Crystals that contain oxygen: calculated minimum direct gap and effective hole mass

For 12 crystals that contain oxygen, the minimum direct gap and effective hole mass given in the table were obtained from PBEsol calculations performed with GPAW. Structural relaxation preceded these calculations and was done with LDA. The column of mean atomic masses is derived from the formulas and is not a result of the calculations.

| crystal | minimum direct gap (eV) | hole mass (mₑ) | mean atomic mass (u) |
|---|---|---|---|
| Zr2SnPbO6 (Pmm2) | 1.635 | 0.52 | 60 |
| TiOF2 (P4/mmm) | 2.050 | 0.52 | 25 |
| MgZn2CdO4 (Pm) | 0.685 | 0.53 | 41 |
| CaPt3PbO8 (R3m) | 0.670 | 1.36 | 74 |
| Ta2NbVO10 (Pm) | 1.224 | 1.91 | 48 |
| Sr2HfTiO6 (I4/m) | 2.873 | 1.91 | 50 |
| ScGaIn2O6 (R3) | 2.683 | 1.97 | 44 |
| La2SnPbO6 (R3) | 2.746 | 1.99 | 70 |
| Li2NbBiO6 (R-3) | 1.947 | 1.99 | 41 |
| WAs2O7 (P2_1/c) | 2.753 | 2.00 | 45 |
| Ge4SN4O (Cm) | 2.811 | 2.08 | 39 |
| SiSe2O6 (P2_1/c) | 4.338 | 2.59 | 31 |

Across the table, the effective hole mass generally follows the minimum direct gap: where the minimum direct gap is larger, the effective hole mass is usually larger too. For TiOF2 and Ta2NbVO10 the tendency does not hold. With 2.050 eV, the minimum direct gap of TiOF2 is larger than the 1.224 eV of Ta2NbVO10, yet its effective hole mass, 0.52 mₑ, is smaller than 1.91 mₑ. An additional exception appears for Sr2HfTiO6 and La2SnPbO6, where the larger minimum direct gap belongs to Sr2HfTiO6 (2.873 eV, as opposed to 2.746 eV) even though the effective hole mass of Sr2HfTiO6 is smaller (1.91 mₑ compared with 1.99 mₑ).